## Computed values for films that contain gallium: ionisation energy and mean nearest-neighbour distance

The following table contains the ionisation energy and mean nearest-neighbour distance of 9 films that contain gallium. None of the values are measured. They were obtained from calculations with PBE in VASP 6.6.1.

```
crystal           crystal structure    film  ionisation energy (eV)  mean nearest-neighbour distance (Å)
GaInAsN(11-20)                 P3m1   5.7 Å                    5.12                               2.0981
Ga3AsP2(11-20)                 P3m1   5.9 Å                    5.27                               2.3824
GaAuAsP(11-20)                  R3m   7.8 Å                    4.65                               2.3694
Ga2SbAs(010)                 Pmc2_1  21.9 Å                    4.44                               2.5452
Al2GaSb3(010)                  Imm2   6.6 Å                    4.74                               2.6931
Al3GaSb4(11-20)                 R3m   6.6 Å                    4.82                               2.6899
GaBSb2(11-20)                   R3m   6.1 Å                    4.03                               2.2597
Ga3In2As5(11-20)                R3m   8.4 Å                    4.94                               2.5125
GaAlN2(11-20)                  R-3m   8.9 Å                    4.72                               1.9712
```

For the crystals listed, the ionisation energy and the mean nearest-neighbour distance appear to vary independently of each other. Little separates Al2GaSb3(010) and GaAlN2(11-20) in ionisation energy (4.74 eV and 4.72 eV), but their mean nearest-neighbour distance clearly differs, at 2.6931 Å and 1.9712 Å respectively. The largest mean nearest-neighbour distance in the table belongs to Al2GaSb3(010) (2.6931 Å), while GaAlN2(11-20) has the smallest (1.9712 Å).